## Crystals of four elements: minimum direct gaps

Here are 7 crystals of four elements with their minimum direct gaps. The values were calculated with rev-vdW-DF2, using Quantum ESPRESSO. Before these calculations, the structures were relaxed with PBE+D3(BJ), which is a different method from the one used for the values here. I should add that the mean atomic mass was not calculated in the runs. You get it from the formula alone.

| crystal | structure | mean atomic mass (u) | minimum direct gap (eV) |
|---|---|---|---|
| Ga7InSe4S4 | Cm | 65.4 | 0.92 |
| ScVAs2Br2 | Pm | 67.6 | 0.65 |
| WMoSe2S2 | R3m | 83.6 | 1.51 |
| ScSb3Te2Se4 | R3m | 98.1 | 0.47 |
| ScBi2SbSe6 | R3m | 105.9 | 0.41 |
| Bi2Sb2Te3S3 | R3m | 114.0 | 0.42 |
| ScBi2SbTe6 | R3m | 135.0 | 0.45 |

The minimum direct gap is largest for WMoSe2S2 (1.51 eV) and smallest for ScBi2SbSe6 (0.41 eV). As a rough guide, the crystals whose minimum direct gap is larger are mostly the ones whose mean atomic mass is lower. An example that does not fit is ScBi2SbTe6, whose minimum direct gap of 0.45 eV is larger than the 0.41 eV of ScBi2SbSe6, while its mean atomic mass, at 135.0 u, is higher than the 105.9 u of ScBi2SbSe6. If you separate out the 4 crystals that contain antimony, their mean minimum direct gap is 0.44 eV, compared with 1.03 eV for the rest.